## Volume per atom, Young's modulus and bulk modulus for crystals of two elements

The table lists 13 crystals of two elements with their volume per atom, Young's modulus and bulk modulus. All values were calculated with rev-vdW-DF2 in VASP.

```
crystal   structure  volume per atom (Å³)  Young's modulus (GPa)  bulk modulus (GPa)
MgO       rock salt                   9.4                  303.5               159.1
Pd3Pt    Cu3Au type                  15.0                  141.3               207.2
MgS       rock salt                  17.6                  134.7                77.4
Bi2O3         Fd-3m                  17.8                   48.1                39.1
MoS2       P6_3/mmc                  17.8                   98.6                57.8
HgF          I4/mmm                  18.8                   39.5                44.9
RuSe2     CdI2 type                  19.4                   51.4                63.9
PtSe2     CdI2 type                  20.6                   92.4                59.8
MoTe2      P6_3/mmc                  25.3                   73.7                40.2
Sb2Se3         R-3m                  27.0                   59.2                38.5
SnSe           Pnma                  27.4                   45.7                29.7
HgCl         I4/mmm                  27.6                   20.2                22.9
TlI            Cmcm                  39.0                   19.3                16.5
```

- TlI has the largest volume per atom, with 39.0 Å³. MgO has the smallest, with 9.4 Å³.
- A higher bulk modulus tends to go with a smaller volume per atom. The rule does not hold for every pair.
- PtSe2 and Bi2O3 go against this tendency. PtSe2 has the higher bulk modulus of the two (59.8 GPa against 39.1 GPa). Yet its volume per atom is larger (20.6 Å³ against 17.8 Å³).